Point defects in crystals that contain selenium: change in volume per atom and distance to the site's neighbours

In this example, 10 point defects in crystals that contain selenium are compared. Their change in volume per atom and distance to the site's neighbours were calculated with PET-MAD-S 1.6, using UPET 0.3.1.

| crystal | crystal structure | defect | change in volume (%) | mean distance to neighbours (Å) |
|---|---|---|---|---|
| In2Cu2Se3S | C2 | 8.33% Cl | 1.0 | 2.870 |
| Ga2In3Te3Se2 | C2/m | 25% Br | 3.3 | 3.131 |
| Ag2HgSiSe2S2 | C2 | Br-doped, cell of 32 atoms | 2.0 | 2.289 |
| Zn6SeS5 | P3m1 | 6.67% As | 1.0 | 2.365 |
| CdHgTeSe | P3m1 | 25% Cl | 2.1 | 2.975 |
| HgCdSe2 | P3m1 | 11.1% In | -0.1 | 2.629 |
| Cu2SeS | P3m1 | 11.1% Sb | 0.4 | 2.520 |
| CdSn2Te2Se | P3m1 | As-doped, cell of 24 atoms | -1.8 | 2.899 |
| AlCuSeS | R3m | 14.3% Pt | 0.4 | 2.404 |
| Cd5HgSe4S2 | P3m1 | 20% In | 2.1 | 2.623 |

The largest change in volume per atom in the table is found for Ga2In3Te3Se2 with 25% Br (3.3 %), and the smallest change in volume per atom for As-doped CdSn2Te2Se (-1.8 %). From these values, no clear connection between change in volume per atom and distance to the site's neighbours can be drawn.